Films that contain tantalum: minimum direct gap and mean nearest-neighbour distance

Calculated values of minimum direct gap and mean nearest-neighbour distance for 7 films that contain tantalum follow. Method: LDA. Program: VASP 6.6.1.

```
crystal         crystal structure    film  minimum direct gap (eV)  mean nearest-neighbour distance (Å)
Ta2O5(010)                   Cmmm   6.5 Å                      2.9                                 1.92
TaNbO5(100)                Pmn2_1   7.6 Å                      2.9                                 1.87
TaAlO4(100)                 I-4m2   7.6 Å                      3.3                                 1.85
Li2TaNbN4(010)               C2/m   6.1 Å                      1.5                                 1.95
TaNO(001)                  P2_1/c  10.1 Å                      1.7                                 1.96
ScTaO4(001)                  P2/c   7.6 Å                      2.9                                 1.91
TaSeN(010)                 P2_1/c   5.7 Å                      0.4                                 2.13
```

TaAlO4(100) has the largest minimum direct gap in the table (3.3 eV), and TaSeN(010) has the smallest minimum direct gap (0.4 eV). In most cases, the mean nearest-neighbour distance is smaller where the minimum direct gap is larger. One case against the trend: for TaNO(001) the minimum direct gap is 1.7 eV and the mean nearest-neighbour distance is 1.96 Å, for Li2TaNbN4(010) the minimum direct gap is 1.5 eV and the mean nearest-neighbour distance is 1.95 Å. The larger minimum direct gap here comes with the larger mean nearest-neighbour distance.